# Table: band gap and volume per atom of crystals that contain sodium

Using GPAW at the r2SCAN level, we calculated the band gap and volume per atom of 13 crystals that contain sodium. The values are listed below.

```
crystal              band gap (eV)  volume per atom (Å³)
Rb2NaInF6 (Fm-3m)             6.44                 16.27
NaBrO3 (P2_13)                4.91                 14.99
Cs2NaInCl6 (Fm-3m)            3.75                 29.43
Na3AsS4 (P-43m)               3.14                 40.05
NaAl2AgSe4 (I-4)              2.26                 25.51
NaSbO3 (Pnma)                 2.18                 11.22
CsNa2P (Heusler)              1.36                 27.17
Na3Sb (P6_3/mmc)              0.98                 29.14
CsNaPdI2Br4 (I-4m2)           0.57                 34.86
Na2PdI2Br4 (I4/mmm)           0.32                 32.60
Na2PdI6 (I4/mmm)              0.16                 37.44
NaAu3 (Fm-3m)                 0.00                 18.47
Na2IN (P-6m2)                 0.00                 24.20
```

At the top of the range for volume per atom is Na3AsS4, with 40.05 Å³. At the bottom is NaSbO3, with 11.22 Å³. In this table there is no clear relation between the volume per atom and the band gap. The mean volume per atom is 34.97 Å³ among the 3 crystals that contain palladium and 23.64 Å³ among the remainder.